### Computed lattice parameter a, band gap and effective electron mass in crystals of space group P3m1

For this exercise I calculated the lattice parameter a, band gap and effective electron mass of 7 crystals of space group P3m1 with PBE+D4, running CP2K, and collected the results in the table below. Unlike the other columns, the mean atomic mass needs no calculation beyond the formula.

```
crystal     a (Å)  band gap (eV)  electron mass (mₑ)  mean atomic mass (u)
Zn3HgSe2S2   4.00            0.7                0.09                  77.3
ZnCd5Se3S3   4.18            0.6                0.09                  80.0
Al2SbAs      4.17            0.3                0.11                  62.7
Cu2AuI3      4.30            0.5                0.10                 117.5
Al4TeSe2S    3.78            0.6                0.45                  53.2
Al2InSb2As   4.35            0.3                0.04                  81.2
AlGaTeSe     3.92            0.5                0.11                  75.8
```

In most cases, the crystals whose lattice parameter a is larger are those whose effective electron mass is smaller. Compare Cu2AuI3 with Zn3HgSe2S2: with lattice parameter a values of 4.30 Å and 4.00 Å, the lattice parameter a of Cu2AuI3 is larger. Its effective electron mass, however, is larger, at 0.10 mₑ against 0.09 mₑ. Of all entries, Al4TeSe2S has the largest effective electron mass, at 0.45 mₑ, and Al2InSb2As the smallest, at 0.04 mₑ. Measured band gaps are usually larger than those calculated with PBE+D4.